Calculated maximum zone-centre phonon frequency without LO shift, refractive index, minimum optical phonon frequency and minimum direct gap for crystals that contain copper

This brief covers 7 crystals that contain copper. For each, it gives maximum zone-centre phonon frequency without LO shift, refractive index, minimum optical phonon frequency and minimum direct gap. The values come from r2SCAN+D4 calculations run in the unnamed plane-wave code.

| crystal | structure | max. phonon at Γ, no LO shift (cm⁻¹) | long-wavelength refractive index | min. optical phonon at Γ (cm⁻¹) | minimum direct gap (eV) |
|---|---|---|---|---|---|
| CuBC4N4 | P-43m | 2319.98 | 1.77 | 78 | 3.61 |
| BaSrCu2S2F2 | P4mm | 314.02 | 2.24 | 61 | 2.02 |
| SrCu2O2 | I4_1/amd | 614.20 | 2.36 | 56 | 2.07 |
| Be2GaCuS4 | I-42m | 564.88 | 2.45 | 128 | 2.81 |
| Be2InCuS4 | I-42m | 553.75 | 2.48 | 111 | 2.11 |
| AlCuS2 | P6_3/mmc | 509.94 | 2.51 | 23 | 1.95 |
| AlGaCu2S4 | I-4 | 444.30 | 2.58 | 83 | 1.77 |

At the top of the refractive index range is AlGaCu2S4, with 2.58. At the bottom is CuBC4N4, with 1.77. Sorting by refractive index roughly reverses the order by minimum direct gap. The crystals with a higher refractive index mostly show a smaller minimum direct gap. The trend fails for Be2GaCuS4 and BaSrCu2S2F2. By refractive index, Be2GaCuS4 is ahead: 2.45 against 2.24. By minimum direct gap, the result is larger for Be2GaCuS4: 2.81 eV against 2.02 eV.